Table of minimum optical phonon frequency, elastic constant C13 and formation energy for crystals of four elements

MACE was used with MACE-MPA-0 to calculate the minimum optical phonon frequency, elastic constant C13 and formation energy of the 7 crystals of four elements tabulated below. The column giving mean atomic mass is obtained from each formula and is not an outcome of the calculations.

| crystal | min. optical phonon at Γ (cm⁻¹) | mean atomic mass (u) | C13 (GPa) | formation energy (eV/atom) |
|---|---|---|---|---|
| Cd2BiTe6N (P31m) | 10 | 121.34 | 2.19 | 0.134 |
| Nb2NiRuSi2 (R-3m) | 91 | 66.96 | 108.28 | -0.137 |
| SnPb4Te2Se3 (R3m) | 13 | 143.96 | 32.49 | -0.480 |
| HfMnCu2S4 (I-42m) | 55 | 61.09 | 62.95 | -0.768 |
| MgIn2SnO6 (P-6m2) | -27 | 46.86 | 95.20 | -1.811 |
| La2Si3N4O3 (P-42_1m) | 74 | 38.84 | 100.66 | -2.207 |
| Ba3ZrHf2O9 (P-3m1) | 85 | 66.95 | 99.03 | -3.478 |

At 108.28 GPa, the elastic constant C13 of Nb2NiRuSi2 is the highest in the table, whereas that of Cd2BiTe6N, at 2.19 GPa, is the lowest. Sorting the table by minimum optical phonon frequency shows that the elastic constant C13 is mostly higher where the minimum optical phonon frequency is higher, though not in every case.

One counter-example is SnPb4Te2Se3, whose minimum optical phonon frequency of 13 cm⁻¹ is higher than the -27 cm⁻¹ of MgIn2SnO6. Even so, its elastic constant C13 is lower, at 32.49 GPa compared with 95.20 GPa. Of the crystals in the table, 3 contain oxygen. Their mean elastic constant C13 is 98.30 GPa, whereas the others average 51.48 GPa.

Where a phonon frequency in the table is negative, it should be read as an imaginary frequency, and the structure is then not stable as it stands.